Crystals of space group Ama2: density, formation energy and mean nearest-neighbour distance

Listed below are 9 crystals of space group Ama2 with their density, formation energy and mean nearest-neighbour distance, as calculated with PBE in the unnamed plane-wave code. The column of mean atomic masses was obtained from the formulas, not from the calculations.

```
crystal    mean atomic mass (u)  density (g/cm³)  formation energy (eV/atom)  mean nearest-neighbour distance (Å)
VMnZn                      57.1             7.26                      0.1014                               2.3184
AlCuSiSe4                  62.1             4.29                     -0.4046                               2.3336
Ti2NiSn                    68.3             6.83                     -0.2632                               2.6050
CsCuAuCl3                  83.3             4.33                     -0.8722                               2.5483
CsAgAuCl3                  90.7             4.31                     -0.8839                               2.6622
MnZnW                     101.4            12.67                      0.1824                               2.4036
CsCuAuBr3                 105.5             5.04                     -0.7677                               2.6913
GaAuGeTe4                 121.4             6.20                     -0.0982                               2.6862
CsCuAuI3                  129.0             5.45                     -0.6509                               2.9281
```

Crystals with a higher density tended to have a higher formation energy as well. Not every crystal followed this tendency. CsCuAuCl3, with a density of 4.33 g/cm³, had a higher density than AlCuSiSe4 (4.29 g/cm³), yet its formation energy of -0.8722 eV/atom was lower than the -0.4046 eV/atom of AlCuSiSe4.